This file holds gap between filled and empty levels, maximum atomic spin moment and substitution energy for 11 carbon-doped crystals. The values come from r2SCAN calculations run in the unnamed plane-wave code.

\begin{tabular}{lrrrrr}
\hline
crystal & crystal structure & defect & gap between filled and empty levels (eV) & max. spin moment of an atom (μB) & substitution energy (eV) \\
\hline
AlN & zinc blende & C-doped, cell of 54 atoms & 0.00 & 0.4 & 5.2 \\
Al3GaIn2N6 & P3m1 & C-doped, cell of 36 atoms & 0.24 & 0.4 & 4.5 \\
Sc2GaIn2N5 & Cm & C-doped, cell of 30 atoms & 0.28 & 0.4 & 3.3 \\
GaInN2 & Cm & C-doped, cell of 36 atoms & 0.40 & 0.4 & 3.2 \\
ScGa2N3 & P6\_3mc & C-doped, cell of 48 atoms & 0.71 & 0.4 & 3.4 \\
PbTiO3 & P4mm & C-doped, cell of 30 atoms & 0.78 & 0.9 & 8.0 \\
Al4GaInN6 & Cm & C-doped, cell of 48 atoms & 0.79 & 0.4 & 4.7 \\
ScInN2 & Pmn2\_1 & C-doped, cell of 32 atoms & 0.98 & 0.5 & 4.1 \\
Ge3N4 & P31c & C-doped, cell of 28 atoms & 1.19 & 0.5 & 2.7 \\
ScAlGa4N6 & Cm & C-doped, cell of 36 atoms & 1.29 & 0.5 & 4.3 \\
SrTiO3 & I4/mcm & C-doped, cell of 40 atoms & 1.29 & 1.1 & 8.6 \\
\hline
\end{tabular}

C-doped PbTiO3 and C-doped Al4GaInN6 are close in gap between filled and empty levels, with 0.78 eV and 0.79 eV. Still, their values of maximum atomic spin moment are far apart, 0.9 μB and 0.4 μB. As a rule of thumb, a larger gap between filled and empty levels comes with a larger maximum atomic spin moment in this table. Some crystals do not follow it. One exception is C-doped ScInN2. It has a larger gap between filled and empty levels than C-doped PbTiO3 (0.98 eV against 0.78 eV), but its maximum atomic spin moment is smaller (0.5 μB against 0.9 μB). The defects are neutral. Their energies are for atoms exchanged with the pure elements.